### Calculated transverse speed of sound and elastic constant C44 for crystals that contain oxygen

The 15 crystals that contain oxygen in this table are compared by transverse speed of sound and elastic constant C44. The calculations used SevenNet-l3i5 and were run in SevenNet 0.13.0.

```
crystal           structure  transverse speed of sound (km/s)  C44 (GPa)
Cu3AuO2                R-3m                              0.59          5
KLiTa2O6                 R3                              2.14         10
CuScO2                 R-3m                              2.97         17
Sc3TiO6               P-62m                              3.29         29
GaCoO3     cubic perovskite                              2.36         41
CuBiO3                 R-3c                              2.14         44
Ca2LaRuO6               R-3                              3.30         46
BaSrNb2O6            P4/mmm                              3.49         53
Sr2HfPbO6             Fm-3m                              3.01         59
BaTaO3     cubic perovskite                              3.00         59
K2NbBiO6              Fm-3m                              3.86         64
HfPbO3     cubic perovskite                              2.86         67
HfO2               fluorite                              3.22         68
HfZn2GeO6                R3                              3.36         80
Zr3Hf2O10              R-3m                              3.55        146
```

As a rule, a higher elastic constant C44 goes with a higher transverse speed of sound, though not in every case. Compare HfPbO3 (elastic constant C44 67 GPa, transverse speed of sound 2.86 km/s) with Sc3TiO6 (elastic constant C44 29 GPa, transverse speed of sound 3.29 km/s). The elastic constant C44 is higher for HfPbO3, but the transverse speed of sound is lower, contrary to the tendency. Likewise, HfO2 has a higher elastic constant C44 than BaSrNb2O6 (68 GPa versus 53 GPa), while the transverse speed of sound of HfO2 is lower (3.22 km/s versus 3.49 km/s). No crystal in the table exceeds the transverse speed of sound of K2NbBiO6, which is 3.86 km/s, and none falls below that of Cu3AuO2, which is 0.59 km/s. Among the 3 crystals that contain copper, the transverse speed of sound averages 1.90 km/s, and among the others it averages 3.12 km/s.